Below are volume per atom, band gap and density of 14 crystals of space group R3m. We calculated them with VASP at the optB86b-vdW level. The mean atomic mass follows directly from each formula.

| crystal | mean atomic mass (u) | volume per atom (Å³) | band gap (eV) | density (g/cm³) |
|---|---|---|---|---|
| BN | 12.41 | 8.8 | 4.06 | 2.34 |
| Al2CS | 24.51 | 15.5 | 0.89 | 2.62 |
| NiTe | 93.15 | 19.1 | 0.00 | 8.10 |
| MoTeS | 85.20 | 21.0 | 0.46 | 6.73 |
| SiGe3 | 61.49 | 22.4 | 0.28 | 4.56 |
| CdGeP2 | 61.75 | 23.6 | 0.00 | 4.35 |
| Ge2TeS | 76.23 | 23.8 | 0.56 | 5.33 |
| Ga2In2As3P | 78.10 | 25.4 | 0.00 | 5.12 |
| GaInAs2 | 83.60 | 26.1 | 0.00 | 5.32 |
| In2AsP | 83.88 | 27.4 | 0.00 | 5.08 |
| ZnSnSe2 | 85.51 | 27.5 | 0.56 | 5.16 |
| GaInSbAs | 95.31 | 29.3 | 0.00 | 5.39 |
| GaInSb2 | 107.02 | 32.4 | 0.00 | 5.48 |
| InTe | 121.21 | 35.9 | 0.15 | 5.61 |

The volume per atom ranges from 8.8 Å³ for BN to 35.9 Å³ for InTe. Crystals with a larger volume per atom mostly have a higher mean atomic mass as well. Compare Ga2In2As3P (volume per atom 25.4 Å³, mean atomic mass 78.10 u) with NiTe (volume per atom 19.1 Å³, mean atomic mass 93.15 u). Here the crystal with the larger volume per atom has the lower mean atomic mass. The comparison of Ge2TeS with MoTeS gives one more exception. Here Ge2TeS has the larger volume per atom of the two, at 23.8 Å³ compared with 21.0 Å³. But Ge2TeS has a lower mean atomic mass, at 76.23 u compared with 85.20 u for MoTeS. The mean volume per atom is 29.4 Å³ for the 6 crystals that contain indium. It is 20.2 Å³ for all other entries.